We ran PBEsol calculations in the unnamed plane-wave code for 12 zinc-doped crystals and report their substitution energy, change in volume per atom and distance to the site's neighbours in the following table.

```
crystal       crystal structure                                                             defect  substitution energy (eV)  change in volume (%)  mean distance to neighbours (Å)
LuCu2O4                  I4_1/a                                         Zn-doped, cell of 28 atoms                      -1.1                   0.6                           1.9885
IrO2                     rutile                                         Zn-doped, cell of 24 atoms                      -0.9                   0.1                           2.0212
NiCuS2                     P3m1                                         Zn-doped, cell of 36 atoms                      -0.3                   1.1                           2.3480
HfCo4Ge6                  I-42m                                         Zn-doped, cell of 33 atoms                       0.0                  -0.4                           2.4040
Ge                     P4_32_12                                         Zn-doped, cell of 48 atoms                       1.2                  -0.4                           2.5004
Al2In5Sb3As4                R3m                                         Zn-doped, cell of 42 atoms                       0.5                  -0.5                           2.5925
Ta2Ni                    I4/mcm                                         Zn-doped, cell of 24 atoms                       1.0                   0.8                           2.6134
GaIn4Sb5                    R3m                                         Zn-doped, cell of 30 atoms                       0.4                  -1.8                           2.6256
GaCuTe2                   I-42d  Zn-doped, +2% biaxial strain in the (001) plane, cell of 32 atoms                       0.2                   1.3                           2.6456
Pd9Sn2Bi                 P4/mmm                                         Zn-doped, cell of 24 atoms                       0.6                  -1.5                           2.7740
Ti3In                  P6_3/mmc                                         Zn-doped, cell of 24 atoms                       0.4                  -1.6                           2.8525
SrTe                  rock salt                                         Zn-doped, cell of 32 atoms                       3.9                  -0.2                           3.1176
```

- The substitution energy ranges from -1.1 eV for Zn-doped LuCu2O4 to 3.9 eV for Zn-doped SrTe.
- The substitution energy and the distance to the site's neighbours broadly follow each other in this table: where one is higher, the other is mostly larger.
- Compare Zn-doped Ge and Zn-doped Ti3In: Zn-doped Ge has a higher substitution energy, 1.2 eV against 0.4 eV, and still its distance to the site's neighbours of 2.5004 Å is smaller than the 2.8525 Å of Zn-doped Ti3In.
- The mean substitution energy is -0.4 eV among the 3 crystals that contain copper and 0.8 eV among all others.